# Values of elastic constant C11, shear modulus, effective hole mass and Debye temperature in crystals of three elements

Calculated elastic constant C11, shear modulus, effective hole mass and Debye temperature (method LDA, code SIESTA 5.4.2) are tabulated for 9 crystals of three elements.

```
crystal   structure  C11 (GPa)  shear modulus (GPa)  hole mass (mₑ)  elastic Debye temperature (K)
NaLiCl2      P4/mmm      61.94                   21            1.10                          382.1
BaNa2S2       P-3m1      72.58                   23            0.89                          303.3
Mg5TeSe4      I-4m2      78.25                   16            0.69                          240.5
BeCd2Se3       P3m1      82.96                   18            0.24                          212.4
Cd5Se4S         R3m      88.82                   16            0.17                          189.1
Zn2HgS3         R3m     104.83                   25            0.33                          254.7
NaCuS        P4/nmm     133.23                   35            0.37                          385.2
Be5SeS4       I-4m2     208.43                   70            0.43                          661.1
GaInN2        P-4m2     283.11                   71            0.17                          458.4
```

Crystals that contain sodium, 3 in total, average 0.79 mₑ in effective hole mass. The remaining crystals average 0.34 mₑ. A larger effective hole mass mostly goes with a lower elastic constant C11. Compare Be5SeS4 and BeCd2Se3: effective hole mass 0.43 mₑ and 0.24 mₑ, elastic constant C11 208.43 GPa and 82.96 GPa. Despite the larger effective hole mass, Be5SeS4 has the higher elastic constant C11.